# Elastic constant C44, elastic constant C33 and Young's modulus calculated for crystals that contain selenium

The table below lists the elastic constant C44, elastic constant C33 and Young's modulus of 12 crystals that contain selenium. All values were calculated with PBEsol in VASP 6.6.1.

| crystal | C44 (GPa) | C33 (GPa) | Young's modulus (GPa) |
|---|---|---|---|
| HfSe (NiAs type) | 150.7 | 269.63 | 228.2 |
| FeNiSe2 (P-3m1) | 33.7 | 236.79 | 119.1 |
| Mg5ZnSe6 (P4/mmm) | 43.1 | 128.78 | 109.1 |
| Zn5Te3Se2 (R3m) | 22.1 | 101.49 | 65.9 |
| HgPbSe2 (P4/mmm) | 13.7 | 117.14 | 57.9 |
| CdPbTeSe (R3m) | 26.6 | 75.91 | 57.8 |
| MgZnSe2 (I-42d) | 29.1 | 70.20 | 53.8 |
| LiIn3As2Se2 (P-4m2) | 23.2 | 48.89 | 49.9 |
| Cd5HgSe3S3 (P3m1) | 13.6 | 88.77 | 43.9 |
| Mg2Hg2SeS3 (P3m1) | 13.8 | 78.92 | 42.7 |
| ScInSe3 (P6_3/mmc) | 21.9 | 117.71 | 39.1 |
| ZrSnSe4 (I-4) | 9.4 | 26.69 | 16.5 |

Crystals with a higher Young's modulus tended to have a higher elastic constant C44 as well. An exception to this was Zn5Te3Se2: its Young's modulus (65.9 GPa) was higher than that of MgZnSe2 (53.8 GPa), but its elastic constant C44 (22.1 GPa) was lower than that of MgZnSe2 (29.1 GPa). Of all the crystals in the table, HfSe had the highest Young's modulus (228.2 GPa), and ZrSnSe4 had the lowest Young's modulus (16.5 GPa).